**Maximum lasting d-shell moment, maximum instantaneous d-shell moment and quasiparticle mass enhancement for crystals of space group P4/nmm**

The values in the table are not measured but calculated: maximum lasting d-shell moment, maximum instantaneous d-shell moment and quasiparticle mass enhancement for 9 crystals of space group P4/nmm, obtained with PBEsol+DMFT in w2dynamics 1.1.5 on the bands of Quantum ESPRESSO 7.5. A relaxation with r2SCAN preceded these calculations and provided the crystal structures. DMFT describes the paramagnet at 600 K.

| crystal | max. lasting moment of a d shell (μB) | max. instantaneous moment of a d shell (μB) | mass enhancement |
|---|---|---|---|
| TaNi | 0.0 | 1.041 | 1.11 |
| TiTaN | 0.1 | 1.458 | 1.07 |
| IrRu | 0.1 | 1.588 | 1.11 |
| TiCuW | 0.1 | 1.619 | 1.08 |
| TaNbN | 0.1 | 1.701 | 1.06 |
| CaFePF | 0.3 | 1.710 | 1.42 |
| InMo | 0.1 | 1.764 | 1.11 |
| TiVN | 0.2 | 1.853 | 1.26 |
| CaFeAsF | 0.6 | 1.891 | 1.79 |

The largest maximum instantaneous d-shell moment in the table is that of CaFeAsF, at 1.891 μB. At the other end stands TaNi, with 1.041 μB. If we order the crystals by maximum instantaneous d-shell moment, the maximum lasting d-shell moment mostly increases along the list as well. A case that runs against it is InMo, whose maximum instantaneous d-shell moment of 1.764 μB exceeds the 1.710 μB of CaFePF, while its maximum lasting d-shell moment of 0.1 μB is smaller than the value for CaFePF, 0.3 μB. Averaged over the 3 crystals that contain tantalum, the maximum instantaneous d-shell moment is 1.400 μB, against 1.738 μB for the remaining crystals.